Listed are 13 films that contain magnesium together with their surface energy and mean nearest-neighbour distance. The numbers come from calculations with PET-OMAD-S+D3(BJ), run in UPET 0.3.1.

\begin{tabular}{lrrrr}
\hline
crystal & crystal structure & film & surface energy (J/m²) & mean nearest-neighbour distance (Å) \\
\hline
MgGeSe3(11-20) & R3c & 6.6 Å & 0.32 & 2.3868 \\
MgCdTe2(110) & I-42d & 4.6 Å & 0.46 & 2.7246 \\
MgTe(11-20) & wurtzite & 6.9 Å & 0.53 & 2.7242 \\
MgZnSeS(11-20) & R3m & 8.1 Å & 0.64 & 2.3411 \\
MgZnCd2S4(010) & Cm & 10.0 Å & 0.66 & 2.3638 \\
MgZn2SeS2(11-20) & P3m1 & 7.8 Å & 0.73 & 2.3040 \\
MgS(001) & rock salt & 5.2 Å & 0.74 & 2.5149 \\
Mg4CdS5(100) & I-4m2 & 8.1 Å & 0.79 & 2.3897 \\
Mg3P2(111) & Pn-3m & 3.5 Å & 0.84 & 2.4174 \\
La2MgTiO6(010) & P2\_1/c & 8.4 Å & 1.36 & 2.0142 \\
Mg3Zn2HgO6(100) & C2 & 9.8 Å & 1.45 & 1.9421 \\
MgO(110) & rock salt & 10.5 Å & 2.90 & 2.0484 \\
Mg2ZnO3(10-10) & P-3m1 & 7.8 Å & 3.23 & 1.9591 \\
\hline
\end{tabular}

Of all entries, Mg2ZnO3(10-10) has the highest surface energy (3.23 J/m²) and MgGeSe3(11-20) has the lowest surface energy (0.32 J/m²). By and large, the mean nearest-neighbour distance and the surface energy move in opposite directions here: where the mean nearest-neighbour distance is larger, the surface energy is usually lower. A case that breaks the pattern is Mg3P2(111). Its mean nearest-neighbour distance of 2.4174 Å is larger than the 2.3411 Å of MgZnSeS(11-20), and yet its surface energy, at 0.84 J/m², is higher than the 0.64 J/m² of MgZnSeS(11-20). Averaged over the 4 crystals that contain oxygen, the surface energy is 2.23 J/m², compared with 0.63 J/m² for the rest. A similar mean nearest-neighbour distance does not guarantee a similar surface energy. Compare Mg3Zn2HgO6(100) (1.9421 Å, 1.45 J/m²) with Mg2ZnO3(10-10) (1.9591 Å, 3.23 J/m²).